**Calculated mean nearest-neighbour distance and surface energy of films with (010) faces**

For 16 films with (010) faces we compute the mean nearest-neighbour distance and surface energy with PET-OMat-S, using UPET, and collect the results in the table below.

```
crystal          crystal structure    film  mean nearest-neighbour distance (Å)  surface energy (J/m²)
Ta3CN2(010)                   Ama2   9.1 Å                               2.0491                   3.00
NbW2(010)                     Fmmm   9.1 Å                               2.7223                   2.88
TiTaSi2(010)                Pmc2_1  10.0 Å                               2.4807                   2.45
Fe2Ni(010)                    Immm   8.4 Å                               2.4699                   2.39
Hf3P2(010)                    Pnma   7.1 Å                               2.5989                   1.92
MoSi2C3(010)                  Imm2  14.5 Å                               1.8668                   1.59
TiPtSi2(010)                Pmc2_1  13.3 Å                               2.4794                   1.52
PtIrSiGe(010)               P2_1/m   5.5 Å                               2.3947                   1.49
CoCuSi2(010)                Pmc2_1   5.7 Å                               2.3258                   1.47
Sc2Nb2AgAu(010)                 Cm   7.6 Å                               2.7591                   1.42
Zr4CrN5(010)                  Immm   4.5 Å                               2.1544                   1.05
Al2GaIn2P5(010)                 Cm   6.0 Å                               2.3933                   0.75
AlGaIn3P5(010)                  Cm   6.0 Å                               2.4317                   0.69
TaVO5(010)                  P2_1/m   5.6 Å                               1.7906                   0.51
GaIn5As6(010)                   Cm   6.5 Å                               2.6101                   0.48
Cd3HgTe4(010)                   Cm   4.6 Å                               2.7878                   0.12
```

The surface energy spans a range from 0.12 J/m² for Cd3HgTe4(010) to 3.00 J/m² for Ta3CN2(010). In this table the surface energy and the mean nearest-neighbour distance show no clear relation. The mean surface energy is 0.64 J/m² among the 3 crystals that contain indium and 1.68 J/m² among the others.